The band gap and surface energy of films that contain gallium

The table below lists the band gap and surface energy of 11 films that contain gallium, all calculated with PBE in Quantum ESPRESSO 7.5.

| crystal | crystal structure | film | band gap (eV) | surface energy (J/m²) |
|---|---|---|---|---|
| GaInPt(110) | half-Heusler | 11.1 Å | 0.00 | 0.80 |
| GaIn2AsP2(010) | Imm2 | 6.2 Å | 0.39 | 0.61 |
| Al3Ga2As3P2(100) | Imm2 | 6.0 Å | 0.41 | 0.77 |
| Al4GaP5(100) | I-4 | 17.4 Å | 0.94 | 1.47 |
| Ga3AsP2(010) | Imm2 | 17.8 Å | 0.98 | 0.75 |
| Ga2InN3(100) | Cmc2_1 | 15.0 Å | 1.10 | 1.52 |
| GaInSbP(11-20) | R3m | 4.3 Å | 1.54 | 0.22 |
| GaAlP2(010) | Pmc2_1 | 6.7 Å | 1.62 | 0.61 |
| Al2GaIn2As5(11-20) | R3m | 4.2 Å | 1.71 | 0.42 |
| GaAlAs2(11-20) | R3m | 4.1 Å | 1.74 | 0.50 |
| GaAl3N4(11-20) | P3m1 | 7.9 Å | 2.33 | 2.05 |

The band gap spans a range from 0.00 eV for GaInPt(110) up to 2.33 eV for GaAl3N4(11-20). One looks in vain here for a clear link between the surface energy and the band gap. Among the 6 crystals that contain aluminium, the mean band gap is 1.46 eV. The remaining crystals have a mean of 0.80 eV.